**Band gap, density and volume per atom of crystals of space group R3m that contain sulfur**

Below are band gap, density and volume per atom of 7 crystals of space group R3m that contain sulfur. None of the values is measured. They were computed in VASP with r2SCAN+D3(BJ). The mean atomic mass is not a calculated result. It follows from the formula.

<table>
<tr><th>crystal</th><th>band gap (eV)</th><th>density (g/cm³)</th><th>volume per atom (Å³)</th><th>mean atomic mass (u)</th></tr>
<tr><td>TiWS4</td><td>0.0</td><td>5.4</td><td>18.352</td><td>59.99</td></tr>
<tr><td>VS2</td><td>0.0</td><td>3.8</td><td>16.734</td><td>38.35</td></tr>
<tr><td>NbS2</td><td>0.0</td><td>4.5</td><td>19.361</td><td>52.34</td></tr>
<tr><td>TaS2</td><td>0.0</td><td>7.0</td><td>19.422</td><td>81.69</td></tr>
<tr><td>SnSeS</td><td>0.4</td><td>5.3</td><td>23.889</td><td>76.58</td></tr>
<tr><td>HfSeS</td><td>0.5</td><td>6.8</td><td>23.514</td><td>96.51</td></tr>
<tr><td>InBiS3</td><td>1.5</td><td>5.8</td><td>24.145</td><td>84.00</td></tr>
</table>

At the top of the density range is TaS2, with 7.0 g/cm³. At the bottom is VS2, with 3.8 g/cm³. The trend is positive. A higher density usually comes with a higher mean atomic mass. TiWS4 goes against this trend. Its density is higher than that of SnSeS, 5.4 g/cm³ against 5.3 g/cm³. Yet its mean atomic mass is lower, 59.99 u against 76.58 u. Density equals mean atomic mass over volume per atom. Mass in u over volume in Å³, times 1.6605, gives g/cm³.